Calculated band gap and effective hole mass of crystals that contain aluminium

Using CP2K at the PBE level, we obtain the band gap and effective hole mass for 20 crystals that contain aluminium. The table below summarizes them. All structures enter these calculations after a prior relaxation with PBEsol. Unlike the other columns, the mean atomic mass requires no calculation, since the formula determines it.

```
crystal      structure  mean atomic mass (u)  band gap (eV)  hole mass (mₑ)
Al2Ga5InAs8         Pm                    70          0.488             0.1
Al3GaInAs5          Pm                    64          0.796             0.2
Al4InSb2As3        R3m                    69          0.458             0.2
Al8Sb3AsP4         R3m                    49          0.577             0.2
Al2Ga3InP6       P-4m2                    47          1.449             0.3
AlGaSbP             Pm                    62          0.384             0.3
Al3Ga2InP6          Pm                    43          1.560             0.3
Al3InP4          P-43m                    40          1.803             0.3
YSc4AlInN7          Cm                    36          0.681             0.5
Sc3AlInN5         Imm2                    35          1.065             0.5
Al2In2S5O           C2                    46          0.760             0.5
Sc2AlGaN4         C2/m                    30          1.136             0.6
Y3Al3In2N8          Cm                    43          1.229             0.7
Sc3Zn2AlO8        R-3m                    30          3.344             0.9
La2ScAlO6          R-3                    45          4.656             1.0
MgAl4CdO8        F-43m                    27          3.640             1.1
BaHfAl2O6          R32                    47          3.290             1.1
AlGaIn2O6           Pm                    42          1.346             1.6
Lu3AlO6            R-3                    65          4.489             2.0
Sc2Al3InN6        P31m                    31          2.689             3.5
```

Sc2Al3InN6 shows the largest effective hole mass in the table (3.5 mₑ), while Al2Ga5InAs8 shows the smallest (0.1 mₑ). As a rule, though not without exception, the crystals with the larger band gap also show the larger effective hole mass. Compare Al3InP4 with Sc2AlGaN4. The band gap of Al3InP4 is larger (1.803 eV against 1.136 eV), while its effective hole mass is smaller (0.3 mₑ against 0.6 mₑ).